**Computed density and Young's modulus for crystals that contain hafnium**

The table below lists the density and Young's modulus of 9 crystals that contain hafnium, all of which were calculated with PET-OMat-S+D3(BJ) in UPET.

\begin{tabular}{lrrr}
\hline
crystal & structure & density (g/cm³) & Young's modulus (GPa) \\
\hline
Hf5GeN8 & R-3m & 10.085 & 201 \\
HfPtSi & half-Heusler & 12.111 & 190 \\
Hf2InPt2Sb & I-42d & 12.977 & 177 \\
ZrHf2TiS8 & P2/m & 5.001 & 73 \\
Hf3Se5S & Cm & 7.437 & 68 \\
Hf2Se3S & Cm & 7.313 & 66 \\
HfSnSeS3 & C2/m & 5.690 & 55 \\
HfSn2Se5S & Cm & 6.231 & 48 \\
HfTiCl8 & P2 & 3.236 & 16 \\
\hline
\end{tabular}

Crystals with a higher density tend to have a higher Young's modulus as well, although the trend is not strict. Not all crystals follow the trend, as Hf2InPt2Sb and Hf5GeN8 show. The density is higher for Hf2InPt2Sb (12.977 g/cm³ versus 10.085 g/cm³), but the Young's modulus of Hf2InPt2Sb, 177 GPa, is lower than that of Hf5GeN8, 201 GPa. The mean density amounts to 6.334 g/cm³ among the 5 crystals that contain sulfur and to 9.602 g/cm³ among the remaining ones. The calculated density reaches its largest value for Hf2InPt2Sb, namely 12.977 g/cm³, and its smallest for HfTiCl8, namely 3.236 g/cm³.